# A survey of maximum shift of a host atom and defect formation energy in point defects in crystals that contain aluminium

The following table gathers calculated values of the maximum shift of a host atom and defect formation energy for 13 point defects in crystals that contain aluminium. All of them come from PBE calculations carried out in GPAW 26.7.0.

| crystal | crystal structure | defect | max. shift of a host atom (Å) | defect formation energy (eV) |
|---|---|---|---|---|
| AlGa2As3 | Pm | Ga-on-Al antisite (site 2 of 2), cell of 24 atoms | 0.013 | 0.276 |
| AlGa5As6 | P3m1 | Al-on-As antisite (site 2 of 6), cell of 36 atoms | 0.056 | 2.355 |
| ZnAl | R-3m | Al vacancy, cell of 49 atoms | 0.088 | 0.630 |
| AlGaIn2As4 | Pmm2 | In-on-Al antisite, cell of 32 atoms | 0.146 | 0.463 |
| AlBAs2 | P-4m2 | B vacancy, cell of 31 atoms | 0.155 | 1.067 |
| Al3InP4 | Amm2 | Al vacancy (site 2 of 2), cell of 31 atoms | 0.192 | 5.011 |
| LaAlSi | I4_1md | La-on-Al antisite, cell of 30 atoms | 0.269 | 2.526 |
| AlIn3O6 | R3 | O vacancy (site 1 of 2), cell of 39 atoms | 0.368 | 3.508 |
| Al6AsP5 | Pmm2 | P vacancy (site 2 of 3), cell of 23 atoms | 0.409 | 4.123 |
| Cr4AlCuS8 | F-43m | S vacancy (next to 3 Cr and 1 Cu), cell of 27 atoms | 0.519 | 3.003 |
| AlGa4As5 | I-4 | As vacancy (next to 1 Al and 3 Ga), cell of 29 atoms | 0.540 | 3.332 |
| GaAlAs2 | P-4m2 | As interstitial, cell of 33 atoms | 0.819 | 3.515 |
| Al3Ga3SbAs5 | P3m1 | As vacancy (site 1 of 5), cell of 35 atoms | 1.351 | 2.822 |

In this set, no crystal exceeds the Al vacancy in Al3InP4 in defect formation energy (5.011 eV), and none falls below the Ga-on-Al antisite in AlGa2As3 (0.276 eV). As a rule, crystals with a higher defect formation energy also tend to have a larger maximum shift of a host atom, though the tendency is not strict. Compare the Al vacancy in Al3InP4 with the As vacancy in Al3Ga3SbAs5. Although the Al vacancy in Al3InP4 has the higher defect formation energy (5.011 eV versus 2.822 eV), its maximum shift of a host atom of 0.192 Å is smaller than that of the As vacancy in Al3Ga3SbAs5, which is 1.351 Å. The defects are neutral, and their energies refer to atoms exchanged with the pure elements.